**Calculated band gap, volume per atom and maximum zone-centre phonon frequency without LO shift of crystals that contain phosphorus**

We report here the band gap, volume per atom and maximum zone-centre phonon frequency without LO shift of 8 crystals that contain phosphorus. Each value comes from an r2SCAN calculation run in VASP.

```
crystal    structure  band gap (eV)  volume per atom (Å³)  max. phonon at Γ, no LO shift (cm⁻¹)
CaPd2P2       I4/mmm          0.000                16.686                                   452
InBP2           P3m1          0.000                18.142                                   712
Al2GaInP4       P3m1          1.532                21.665                                   450
AlGaSbP          R3m          0.660                24.464                                   379
Mg4PBr5        P-62m          2.603                28.155                                   386
AlInBiP         Pmm2          0.000                28.563                                   350
In3SbAsP        P3m1          0.000                29.713                                   304
KIn3P2Te2      P-4m2          0.593                33.642                                   307
```

The maximum zone-centre phonon frequency without LO shift ranges from 304 cm⁻¹ for In3SbAsP to 712 cm⁻¹ for InBP2. The maximum zone-centre phonon frequency without LO shift and the volume per atom tend to move in opposite directions: a higher maximum zone-centre phonon frequency without LO shift usually comes with a smaller volume per atom. Not every pair follows the rule. For InBP2 the maximum zone-centre phonon frequency without LO shift is 712 cm⁻¹ and for CaPd2P2 it is 452 cm⁻¹, yet the volume per atom of InBP2 (18.142 Å³) is larger than that of CaPd2P2 (16.686 Å³).

Whether each of these crystals can be made is not answered by calculations of this type, and some exist only on paper.